**Calculated band gaps of crystals of three elements**

The table lists band gaps for 11 crystals of three elements, calculated with GLLB-SC in GPAW. The crystal structures come from an earlier relaxation with rVV10. The atomic mass column needs no calculation. Each value derives from the formula.

```
crystal,mean atomic mass (u),band gap (eV)
SrSnBr4 (P4/nmm),87.66,4.3
BaSnBr4 (P4/nmm),95.94,4.2
CdGe2Br6 (P-3m1),81.90,3.7
CdGe2I6 (P-3m1),113.23,2.8
SnPbBr4 (P4/nmm),107.59,2.8
GeSnBr4 (P4/nmm),85.16,2.4
Ge2SeS (Pmc2_1),64.07,1.9
Pb2SeS (P4mm),131.36,1.1
Ge2SeS (Pm),64.07,0.7
BSbN2 (C2/m),40.15,0.5
GeSb4Te7 (P-3m1),121.07,0.4
```

At the top in band gap stands SrSnBr4 with 4.3 eV, at the bottom GeSb4Te7 with 0.4 eV. The mean atomic mass and the band gap show no clear relation here. Crystals that contain bromine (5 in the table) average 3.5 eV in band gap, against 1.2 eV for the others.